**Comparison of crystals of space group Cc that contain selenium by lattice parameter c, formation energy and minimum direct gap**

The table lists lattice parameter c, formation energy and minimum direct gap for 8 crystals of space group Cc that contain selenium, calculated with r2SCAN in the unnamed code.

| crystal | c (Å) | formation energy (eV/atom) | minimum direct gap (eV) |
|---|---|---|---|
| BeCd2Se3 | 6.9777 | -0.791 | 1.8 |
| Al2TeSeS | 7.2020 | -0.966 | 3.2 |
| Ga2TeSeS | 7.2162 | -0.668 | 2.4 |
| ZnCd2Se3 | 7.2833 | -0.785 | 1.2 |
| Mg2CdSe3 | 7.3609 | -1.232 | 2.5 |
| MgCd2Se3 | 7.4382 | -0.997 | 1.7 |
| Ca2MgSe3 | 7.6601 | -1.817 | 3.6 |
| Sb2TeSeS | 7.9975 | -0.180 | 1.3 |

Of all entries, Sb2TeSeS has the largest lattice parameter c, 7.9975 Å, and BeCd2Se3 the smallest, 6.9777 Å. Knowing the formation energy of a crystal here says little about its lattice parameter c.